Mean nearest-neighbour distance, band gap and lattice parameter b of crystals of space group P2 that contain oxygen

Calculated values of mean nearest-neighbour distance, band gap and lattice parameter b for 13 crystals of space group P2 that contain oxygen follow. Method: PBE, program: VASP.

\begin{tabular}{lrrr}
\hline
crystal & mean nearest-neighbour distance (Å) & band gap (eV) & b (Å) \\
\hline
Zr3SiGe2O12 & 1.778 & 4.5 & 6.272 \\
ZrSiGeO6 & 1.708 & 4.5 & 6.167 \\
SiGeO4 & 1.669 & 4.1 & 5.042 \\
LaScTa2O8 & 1.992 & 3.9 & 5.800 \\
HfSi2GeO8 & 1.833 & 3.4 & 5.272 \\
MgCdW2O8 & 1.911 & 3.1 & 5.892 \\
MgZnW2O8 & 1.893 & 3.1 & 5.780 \\
MgCdWMoO8 & 1.900 & 2.6 & 5.884 \\
MgHgW2O8 & 1.914 & 2.4 & 5.935 \\
HfSiGePbO8 & 1.902 & 1.2 & 5.648 \\
Co2ReWO8 & 1.896 & 0.0 & 5.688 \\
ZrHf2NbO8 & 2.057 & 0.0 & 5.679 \\
ZrHfTiNbO8 & 2.013 & 0.0 & 5.616 \\
\hline
\end{tabular}

With mean nearest-neighbour distances of 1.893 Å and 1.896 Å, MgZnW2O8 and Co2ReWO8 are almost equal in mean nearest-neighbour distance, while their band gaps of 3.1 eV and 0.0 eV differ clearly. The mean nearest-neighbour distance and the band gap tend to move in opposite directions across the table.

Compare LaScTa2O8 with Co2ReWO8: mean nearest-neighbour distance 1.992 Å and 1.896 Å, band gap 3.9 eV and 0.0 eV. Here the larger mean nearest-neighbour distance comes with the larger band gap. For the remaining entries the mean band gap is 3.1 eV, against 1.1 eV for the 4 that contain hafnium.